## Longitudinal speed of sound, Young's modulus, elastic constant C11 and Debye temperature across crystals of space group P-3m1

What follows is a table of 18 crystals of space group P-3m1, each given with its longitudinal speed of sound, Young's modulus, elastic constant C11 and Debye temperature. None of these figures was measured: they come from calculations with PET-OMat-S, carried out in UPET. A calculation of this type cannot establish that a crystal can be made, and some of those considered here are so far known only from theory.

| crystal | longitudinal speed of sound (km/s) | Young's modulus (GPa) | C11 (GPa) | elastic Debye temperature (K) |
|---|---|---|---|---|
| Ta2CrC3 | 6.35 | 417.43 | 492.1 | 570 |
| ZrTi2WN4 | 7.46 | 380.41 | 424.6 | 640 |
| Zr4NbCrN6 | 7.54 | 325.51 | 415.1 | 619 |
| Co6Cu | 5.53 | 213.47 | 292.8 | 453 |
| Hf4Cr2CN | 4.78 | 187.01 | 276.4 | 337 |
| ZrTaAlC | 5.79 | 237.74 | 264.7 | 453 |
| Hf2Ti4CN | 4.85 | 122.76 | 222.4 | 326 |
| AlGa2Co2 | 5.68 | 171.41 | 220.9 | 432 |
| MnMoP2 | 6.84 | 260.71 | 218.7 | 557 |
| LaScAl2O6 | 7.43 | 177.81 | 212.5 | 557 |
| InBi2N3 | 4.52 | 141.59 | 199.8 | 306 |
| NbMnP2 | 6.63 | 222.81 | 181.9 | 526 |
| NbMnAs2 | 5.20 | 173.26 | 149.8 | 401 |
| Al5CoAg2 | 4.84 | 75.09 | 129.1 | 302 |
| CrAgTe2 | 3.28 | 40.70 | 86.7 | 167 |
| MgSn2Se2S | 4.22 | 66.89 | 85.2 | 258 |
| Pb6SeS5 | 3.32 | 65.56 | 80.3 | 204 |
| Sn3TeSe2 | 3.52 | 58.88 | 73.8 | 210 |

Among these crystals, Ta2CrC3 has the highest elastic constant C11, at 492.1 GPa, and Sn3TeSe2 the lowest, at 73.8 GPa. There is a general tendency for the Young's modulus to be higher where the elastic constant C11 is higher. The tendency does not hold everywhere. For Hf2Ti4CN, the elastic constant C11 is 222.4 GPa, above the 181.9 GPa of NbMnP2, but the Young's modulus of Hf2Ti4CN, 122.76 GPa, is lower than that of NbMnP2, 222.81 GPa. Hf4Cr2CN and MnMoP2 form another exception: Hf4Cr2CN has the higher elastic constant C11 (276.4 GPa against 218.7 GPa), yet its Young's modulus of 187.01 GPa is lower than the 260.71 GPa of MnMoP2. For the 3 members of the table that contain zirconium, the mean elastic constant C11 comes to 368.1 GPa. The other crystals reach a mean of 194.8 GPa.